Here we look at 10 crystals that contain rhenium. For each one, the table gives the maximum zone-centre phonon frequency without LO shift and formation energy as calculated with PET-OMAD-S using UPET.

```
crystal  structure  max. phonon at Γ, no LO shift (cm⁻¹)  formation energy (eV/atom)
ReC2      P6_3/mmc                                   690                      1.2619
ReP2      P6_3/mmc                                   448                      0.1004
AlRe2       I4/mmm                                   361                     -0.2298
TiTaRe2       Pmmm                                   315                     -0.2494
VRe4          Fmmm                                   270                      0.0871
GaRe3        Pm-3n                                   236                      0.2199
ReMo          P3m1                                   233                      0.2140
ZnRe2       I4/mmm                                   231                      0.1430
NbRe5         Cmmm                                   224                      0.1394
ReMo     CsCl type                                    80                      0.0940
```

The highest formation energy belongs to ReC2, at 1.2619 eV/atom. At the other end sits TiTaRe2, whose formation energy of -0.2494 eV/atom is the lowest in the table. Next, look at formation energy against maximum zone-centre phonon frequency without LO shift. Here the values do not follow any clear pattern.